Crystals of space group I4_1md and their calculated elastic constant C13 and mean nearest-neighbour distance

Using SevenNet 0.13.0 at the SevenNet-0 level, the elastic constant C13 and mean nearest-neighbour distance were computed for 9 crystals of space group I4_1md, and the table below reports them.

```
crystal  C13 (GPa)  mean nearest-neighbour distance (Å)
RuWO4        205.7                                1.982
TaAs         122.5                                2.626
NbN          195.2                                2.248
WAs          186.8                                2.564
NbAs         108.0                                2.638
TaN          216.8                                2.239
LaAuSi        79.2                                2.768
NbP          127.0                                2.533
Al2TeS2       10.0                                2.337
```

Looking at the mean nearest-neighbour distance column, LaAuSi stands at the top with 2.768 Å, whereas RuWO4, at 1.982 Å, has the smallest mean nearest-neighbour distance of the table. Across the table, crystals with a higher elastic constant C13 mostly have a smaller mean nearest-neighbour distance, although the link is not strict.

Not every pair fits the tendency. The elastic constant C13 of TaAs (122.5 GPa) is higher than that of Al2TeS2 (10.0 GPa), but the mean nearest-neighbour distance of TaAs, 2.626 Å, is larger than the 2.337 Å found for Al2TeS2. The series NbN 2.248 Å, NbP 2.533 Å, NbAs 2.638 Å differs in a single element that descends one group, and along it the mean nearest-neighbour distance goes up each time.